I calculated the band gaps of 11 crystals of space group P3m1 with PBE, using VASP 6.6.1, and put the results in the table below. The average atomic mass is fixed by the formula, so it doesn't depend on the calculations.

```
crystal    band gap (eV)  mean atomic mass (u)
CoH4                 0.0                 12.59
Si5GeC6              2.2                 23.76
SrCuB5               0.0                 29.32
MgZn4O               0.0                 50.30
Ga2InP3              0.8                 57.86
NaTaO                0.5                 73.31
Fe5Pt                0.0                 79.05
Al2GaSb3             0.4                 81.49
ZnMo2Se4             0.2                 81.88
MgCd3Te4             0.9                108.99
NiPdIrWMo            0.0                127.42
```

I can't see any clear relation between the band gap and the mean atomic mass in this table.